# Films that contain phosphorus: minimum direct gap and mean nearest-neighbour distance

Calculations with LDA in CP2K supply the minimum direct gap and mean nearest-neighbour distance of 13 films that contain phosphorus, and these values make up the table below.

```
crystal          crystal structure                    film  minimum direct gap (eV)  mean nearest-neighbour distance (Å)
AlIn2SbP2(010)                Imm2                   8.6 Å                    0.691                                2.497
Ga3As2P(010)                  Imm2                   5.9 Å                    0.768                                2.377
GaInP2(11-20)                  R3m                   7.9 Å                    0.945                                2.303
Al5SbAs2P2(010)               Imm2                   8.1 Å                    1.034                                2.393
In2AsP(11-20)                 P3m1                   8.4 Å                    1.276                                2.527
GaTlAsP(11-20)                 R3m                   4.1 Å                    1.479                                2.385
Al2GaAs2P(010)                Imm2                  17.8 Å                    1.538                                2.374
Ga2AsP(11-20)                  R3m                   7.8 Å                    1.581                                2.345
GaP(110)               zinc blende                   7.8 Å                    1.733                                2.316
ZnAlPS(11-20)                    –  13 Å, P at the surface                    1.921                                2.294
AlIn2P3(010)                    Cc                   3.5 Å                    2.151                                2.377
Al3AsP2(100)                Pmn2_1                   3.9 Å                    2.322                                2.295
YPO4(110)                 I4_1/amd                   4.9 Å                    4.413                                1.657
```

Of the crystals in the table, YPO4(110) has the largest minimum direct gap, at 4.413 eV, and AlIn2SbP2(010) the smallest, at 0.691 eV. On the whole, crystals with a larger mean nearest-neighbour distance have a smaller minimum direct gap. One exception is AlIn2P3(010). Its mean nearest-neighbour distance of 2.377 Å exceeds the 2.303 Å of GaInP2(11-20), while its minimum direct gap, at 2.151 eV, is larger than that of GaInP2(11-20), at 0.945 eV. The tendency also fails for In2AsP(11-20) compared with Ga3As2P(010). The mean nearest-neighbour distance of In2AsP(11-20) is larger, 2.527 Å as opposed to 2.377 Å, yet In2AsP(11-20) has the larger minimum direct gap, 1.276 eV as against 0.768 eV.